Values of product of resistivity and mean free path, Drude plasma energy and Fermi velocity for crystals of space group P6/mmm

Below are 7 crystals of space group P6/mmm with their product of resistivity and mean free path, Drude plasma energy and Fermi velocity. The values come from calculations with LDA, run in VASP 6.6.1.

| crystal | resistivity × mean free path (×10⁻¹⁶ Ω m²) | Drude plasma energy (eV) | mean Fermi velocity (×10⁵ m/s) |
|---|---|---|---|
| Ti | 11.80 | 3.64 | 2.4 |
| LaCu2 | 10.60 | 5.37 | 5.5 |
| MgB2 | 8.78 | 7.19 | 8.5 |
| VB2 | 6.99 | 6.22 | 5.1 |
| TaB2 | 5.67 | 9.32 | 9.1 |
| TaP2 | 5.35 | 9.38 | 7.1 |
| TaC2 | 4.31 | 10.30 | 8.0 |

TaB2 has the highest Fermi velocity in the table, 9.1 ×10⁵ m/s. Ti has the lowest Fermi velocity, 2.4 ×10⁵ m/s. Crystals with a higher Fermi velocity mostly have a higher Drude plasma energy too. MgB2 and TaP2 go against this. The Fermi velocity of MgB2 is higher, 8.5 ×10⁵ m/s against 7.1 ×10⁵ m/s. Yet its Drude plasma energy is lower, 7.19 eV against 9.38 eV. TaB2 against TaC2 is a further exception. For TaB2 the Fermi velocity is 9.1 ×10⁵ m/s, for TaC2 it is 8.0 ×10⁵ m/s, so TaB2 has the higher Fermi velocity. The Drude plasma energy of TaB2 is 9.32 eV, which is lower than 10.30 eV. Of these crystals, 3 contain tantalum. Their mean Fermi velocity is 8.1 ×10⁵ m/s, against 5.4 ×10⁵ m/s for the others.